Using the unnamed code at the PBE level, we obtained the density, volume per atom and formation energy of 15 crystals that contain copper, as listed below.

| crystal | structure | density (g/cm³) | volume per atom (Å³) | formation energy (eV/atom) |
|---|---|---|---|---|
| Cu3Pt2 | P6_3/mmc | 11.874 | 16.2 | 0.30 |
| ZrCu | R-3m | 6.955 | 18.5 | 0.16 |
| CoNi2Cu3Rh2 | Fmm2 | 9.695 | 12.3 | 0.09 |
| Ni3Cu3Ir2 | P2/c | 12.511 | 12.5 | 0.08 |
| In3Ni2Cu2Sn | Pmm2 | 8.386 | 17.5 | −0.02 |
| NiCu2Sn | F-43m | 9.043 | 14.0 | −0.03 |
| CoCuSbP | P3m1 | 7.133 | 16.0 | −0.08 |
| AlGaCo2Cu2As2 | P2_1 | 7.230 | 14.1 | −0.14 |
| GaCuAsCl | I2_12_12_1 | 4.360 | 23.2 | −0.27 |
| Cu2GeS3 | Cc | 4.335 | 18.9 | −0.33 |
| Al2NiCu | Cm | 5.690 | 12.9 | −0.39 |
| Al5Cu3Rh2 | Cm | 6.082 | 14.5 | −0.50 |
| AlCuO2 | R3m | 4.420 | 11.5 | −1.61 |
| Ca3ZnCu2O6 | P2/m | 4.626 | 12.2 | −1.84 |
| SrLaCuTeO6 | F-43m | 6.420 | 13.3 | −1.87 |

A higher formation energy is, for most entries, accompanied by a higher density. For GaCuAsCl and SrLaCuTeO6, the trend does not hold: the formation energy is −0.27 eV/atom for GaCuAsCl and −1.87 eV/atom for SrLaCuTeO6, whereas the density is 4.360 g/cm³ and 6.420 g/cm³, respectively, so the density of GaCuAsCl is lower. Averaged over the 3 crystals that contain oxygen, the formation energy is −1.77 eV/atom. The remaining ones average −0.09 eV/atom. Of all entries, Cu3Pt2 has the highest formation energy (0.30 eV/atom) and SrLaCuTeO6 the lowest (−1.87 eV/atom).